Below are work function and density of states near the Fermi level of 9 films with (101) faces. All values were calculated with r2SCAN in VASP. Before these calculations, each structure was relaxed with PBE.

| crystal | crystal structure | film | work function (eV) | DOS within 0.2 eV of the Fermi level (states/eV per atom) |
|---|---|---|---|---|
| La2InNi2(101) | P4/mbm | 6.9 Å | 2.953 | 0.626 |
| Sc2Co(101) | I4/mcm | 6.3 Å | 3.467 | 1.090 |
| Zr2Ni(101) | I4/mcm | 10.2 Å | 3.538 | 1.070 |
| RhPb2(101) | I4/mcm | 11.2 Å | 4.028 | 0.618 |
| SrCo2As2(101) | I4/mmm | 7.4 Å | 4.036 | 0.517 |
| Ta2Co(101) | I4/mcm | 3.9 Å | 4.169 | 1.212 |
| BaRu2As2(101) | I4/mmm | 11.9 Å | 4.189 | 0.592 |
| KNi2S2(101) | I4/mmm | 3.7 Å | 4.332 | 0.309 |
| MoGe2(101) | I4/mmm | 12.4 Å | 4.951 | 0.502 |

The highest density of states near the Fermi level belongs to Ta2Co(101) (1.212 states/eV per atom), the lowest to KNi2S2(101) (0.309 states/eV per atom). Crystals with a larger work function mostly have a lower density of states near the Fermi level. The trend fails for Ta2Co(101) against La2InNi2(101). Work function: 4.169 eV and 2.953 eV. Density of states near the Fermi level: 1.212 states/eV per atom and 0.626 states/eV per atom. So Ta2Co(101) has the larger work function, yet its density of states near the Fermi level is higher. Ta2Co(101) and BaRu2As2(101) match in work function (4.169 eV against 4.189 eV) but not in density of states near the Fermi level (1.212 states/eV per atom against 0.592 states/eV per atom). Mean density of states near the Fermi level: 0.940 states/eV per atom for the 3 crystals that contain cobalt, 0.620 states/eV per atom for the rest.